Calculated minimum direct gaps are tabulated for 13 crystals that contain selenium. Calculations were done with r2SCAN+D4 in VASP. No calculation was needed for the mean atomic mass, which follows directly from the formula.

```
crystal         structure  mean atomic mass (u)  minimum direct gap (eV)
Al4Se3S              P3m1                 47.11                     2.73
Na2Se        antifluorite                 41.65                     2.71
GaSe                 C2/m                 74.35                     1.87
Bi2SeO2            I4/mmm                105.79                     1.83
InSe                 C2/m                 96.90                     1.66
ZnCdSe2               R3m                 83.93                     1.21
Cd4Se3S             P-43m                 89.83                     1.14
Zn3Cd2TeSe4          Imm2                 86.44                     1.06
In2SeS              P-6m2                 85.17                     1.01
Cd3TeSeS             Imm2                 95.98                     0.98
InSe                  R3m                 96.90                     0.84
Cd2TeSe               R3m                107.85                     0.65
Cd2HgSe3             P3m1                110.39                     0.30
```

Where the mean atomic mass is higher, the minimum direct gap is usually smaller. Against this trend, the minimum direct gap of Bi2SeO2 (1.83 eV) is larger than that of In2SeS (1.01 eV), even though the mean atomic mass of Bi2SeO2 (105.79 u) is higher than that of In2SeS (85.17 u).

A mean minimum direct gap of 0.89 eV is found for the 6 crystals that contain cadmium, against 1.81 eV for the rest. Bi2SeO2 and Cd2TeSe have nearly the same mean atomic mass (105.79 u and 107.85 u), but their minimum direct gap differs clearly: 1.83 eV against 0.65 eV. The largest minimum direct gap is found for Al4Se3S (2.73 eV), the smallest for Cd2HgSe3 (0.30 eV).